The table gives the electron affinity and minimum direct gap calculated for 10 films with (110) faces. The calculations were performed with GPAW at the r2SCAN level.

<table>
<tr><th>crystal</th><th>crystal structure</th><th>film</th><th>electron affinity (eV)</th><th>minimum direct gap (eV)</th></tr>
<tr><td>C(110)</td><td>diamond</td><td>3.8 Å, H-capped</td><td>0.7</td><td>3.18</td></tr>
<tr><td>SiC(110)</td><td>zinc blende</td><td>4.6 Å, H-capped</td><td>2.3</td><td>3.32</td></tr>
<tr><td>BaWO4(110)</td><td>I4_1/amd</td><td>8.5 Å</td><td>2.6</td><td>4.73</td></tr>
<tr><td>AlN(110)</td><td>zinc blende</td><td>9.3 Å</td><td>2.7</td><td>3.45</td></tr>
<tr><td>MgSe(110)</td><td>zinc blende</td><td>6.3 Å</td><td>2.9</td><td>3.39</td></tr>
<tr><td>Ge(110)</td><td>Ia-3</td><td>4.9 Å, H-capped</td><td>3.3</td><td>1.80</td></tr>
<tr><td>SiGe(110)</td><td>Imm2</td><td>10.3 Å, H-capped</td><td>3.6</td><td>1.70</td></tr>
<tr><td>MgTe(110)</td><td>rock salt</td><td>12.5 Å</td><td>3.9</td><td>1.10</td></tr>
<tr><td>MgTe2(110)</td><td>Pa-3</td><td>5.0 Å</td><td>3.9</td><td>1.44</td></tr>
<tr><td>AlAs(110)</td><td>–</td><td>12 Å, As at the surface</td><td>4.2</td><td>1.95</td></tr>
</table>

A tendency for the minimum direct gap to be smaller in crystals whose electron affinity is larger can be seen in the table. Contrary to this tendency, AlN(110) has a larger electron affinity than C(110) (2.7 eV against 0.7 eV), while its minimum direct gap is larger (3.45 eV against 3.18 eV). An additional counterexample is provided by AlAs(110) relative to SiGe(110). The larger electron affinity is found for AlAs(110) (4.2 eV, as opposed to 3.6 eV), while the minimum direct gap of AlAs(110), at 1.95 eV, is larger than that of SiGe(110) at 1.70 eV. The smallest electron affinity is obtained for C(110), with 0.7 eV, and the largest for AlAs(110), with 4.2 eV.